## Calculated lattice parameter a and density of crystals of space group I4/mmm that contain ruthenium

The following table brings together 9 crystals of space group I4/mmm that contain ruthenium, with lattice parameter a and density for each, as calculated with PBEsol in the program CP2K.

| crystal | a (Å) | density (g/cm³) |
|---|---|---|
| Ta3NbRu4 | 4.30 | 13.803 |
| SrRu2As2 | 4.21 | 7.551 |
| LaRu2Si2 | 4.21 | 7.496 |
| BaRu2As2 | 4.19 | 7.642 |
| Al4Co2RhRu | 4.13 | 7.208 |
| TaAl2Ru | 3.87 | 9.215 |
| Sr2RuO4 | 3.85 | 5.943 |
| RuSi2 | 3.23 | 6.643 |
| Al2Ru | 3.13 | 6.224 |

In most cases, the crystals with the larger lattice parameter a are also the ones with the higher density. LaRu2Si2 and TaAl2Ru go against the tendency: LaRu2Si2 has the larger lattice parameter a of the two (4.21 Å against 3.87 Å), while its density is lower (7.496 g/cm³ against 9.215 g/cm³).

With a lattice parameter a of 3.87 Å for TaAl2Ru and 3.85 Å for Sr2RuO4, the two crystals are nearly matched, but their density is not, at 9.215 g/cm³ and 5.943 g/cm³. At one end of the range stands Ta3NbRu4, whose lattice parameter a of 4.30 Å is the largest here. At the other end is Al2Ru, with 3.13 Å.